We ran MACE-MPA-0 calculations in MACE 0.3.16 for 9 crystals of space group Pm. The table shows the resulting Young's modulus and bulk modulus.

| crystal | Young's modulus (GPa) | bulk modulus (GPa) |
|---|---|---|
| ZrTaSi2 | 254.4 | 172.81 |
| Ni4Pd4Si5Ge3 | 151.3 | 138.46 |
| Ti7PdSi8 | 169.2 | 135.44 |
| ZrNb2Pb3O9 | 95.6 | 102.27 |
| Hf3PtSi4 | 74.5 | 121.28 |
| Mg2Zn3CdO6 | 158.2 | 148.72 |
| Ti5NiPd2Si8 | 103.1 | 123.20 |
| MnFe2PtB4 | 224.7 | 252.23 |
| Co2PtIrSi4 | 225.4 | 188.56 |

- The Young's modulus ranges from 74.5 GPa for Hf3PtSi4 to 254.4 GPa for ZrTaSi2.
- Crystals with a higher Young's modulus mostly have a higher bulk modulus as well.
- Compare ZrTaSi2 (Young's modulus 254.4 GPa, bulk modulus 172.81 GPa) with MnFe2PtB4 (Young's modulus 224.7 GPa, bulk modulus 252.23 GPa). Here the crystal with the higher Young's modulus has the lower bulk modulus.
- MnFe2PtB4 has a Young's modulus of 224.7 GPa and Co2PtIrSi4 one of 225.4 GPa. Their bulk modulus values, 252.23 GPa and 188.56 GPa, lie well apart.